# Crystals of two elements: volume per atom, bulk modulus and elastic constant C11

In this section I turn to 17 crystals of two elements. Their volume per atom, bulk modulus and elastic constant C11, as listed below, come from calculations with CHGNet 0.3.0 that I carried out in the chgnet package.

```
crystal              volume per atom (Å³)  bulk modulus (GPa)  C11 (GPa)
GaPt3 (Cu3Au type)                   15.4              210.39     232.58
Mg3Al (Cu3Au type)                   20.8               43.26      53.37
HfO2 (rutile)                        12.7              215.76     267.73
Pt3Sn (Cu3Au type)                   16.8              231.45     249.06
Lu2O3 (R-3)                          14.4              118.69     259.15
Ga2O3 (R-3c)                         10.0              186.31     311.44
AlPt3 (Cu3Au type)                   15.1              200.10     235.20
InP (zinc blende)                    26.4               44.38      62.52
W3Mo (P4/mmm)                        16.1              309.56     393.67
InPt3 (Cu3Au type)                   16.6              184.25     197.97
Pt3Pb (Cu3Au type)                   17.6              181.03     199.87
HfCo2 (cubic Laves)                  13.5              168.79     215.35
LaPb3 (Cu3Au type)                   30.9               44.68      53.48
TmMg3 (Cu3Au type)                   24.8               38.57      45.83
ZrN (rock salt)                      12.3              220.01     289.87
LuMg3 (Cu3Au type)                   24.6               46.13      55.54
GaSb (zinc blende)                   30.0               36.08      41.63
```

By and large, bulk modulus and elastic constant C11 move in the same direction in this table. Consider Pt3Sn and Ga2O3. The bulk modulus is 231.45 GPa for Pt3Sn and 186.31 GPa for Ga2O3, so Pt3Sn has the higher bulk modulus. Its elastic constant C11, however, is lower: 249.06 GPa, as against 311.44 GPa. If I take only the 3 crystals that contain magnesium, the mean elastic constant C11 comes to 51.58 GPa. The remaining crystals give a mean of 214.97 GPa.